### The formation energy, mean nearest-neighbour distance and density of crystals that contain zirconium

The table below holds 9 crystals that contain zirconium. Its columns give the formation energy, mean nearest-neighbour distance and density. The values come from calculations with PBEsol in VASP 6.6.1. Unlike the other columns, the mean atomic mass is not computed. It is taken from the formula.

```
crystal        structure  formation energy (eV/atom)  mean nearest-neighbour distance (Å)  density (g/cm³)  mean atomic mass (u)
ZrHfTi2Si4Ge4       C222                     -0.5655                               2.6212            6.756                 64.03
Zr2InB          P6_3/mmc                     -0.4620                               2.5672            6.659                 77.02
ZrTiVSi3            Amm2                     -0.6322                               2.6075            5.016                 45.71
ZrIn                Pnma                     -0.2420                               2.8575            7.579                103.02
Zr2W3MoN6             Cm                     -0.8514                               2.1727           11.953                 76.16
Zr2SnO3            P-6m2                     -2.2262                               2.3116            6.929                 58.19
Zr2HfVN2            Amm2                     -1.2611                               2.1236            8.599                 73.32
SrZrNbPbO6           I-4                     -2.7426                               2.1468            7.106                 57.49
ZrAl2PbO6          I-42m                     -2.6836                               1.9944            7.225                 44.84
```

The mean nearest-neighbour distance and the formation energy tend to go together. A larger mean nearest-neighbour distance mostly comes with a higher formation energy. Compare ZrHfTi2Si4Ge4 with Zr2InB. The mean nearest-neighbour distance of ZrHfTi2Si4Ge4 is larger, 2.6212 Å against 2.5672 Å. But the formation energy of ZrHfTi2Si4Ge4 is lower, -0.5655 eV/atom against -0.4620 eV/atom. For Zr2HfVN2 and SrZrNbPbO6, the mean nearest-neighbour distance nearly matches, at 2.1236 Å and 2.1468 Å. The formation energy clearly does not, at -1.2611 eV/atom and -2.7426 eV/atom. Of all crystals in the table, ZrIn has the highest formation energy, at -0.2420 eV/atom. The lowest formation energy belongs to SrZrNbPbO6, at -2.7426 eV/atom. Split the table into two groups. The 3 crystals that contain oxygen average -2.5508 eV/atom in formation energy. The rest average -0.6690 eV/atom.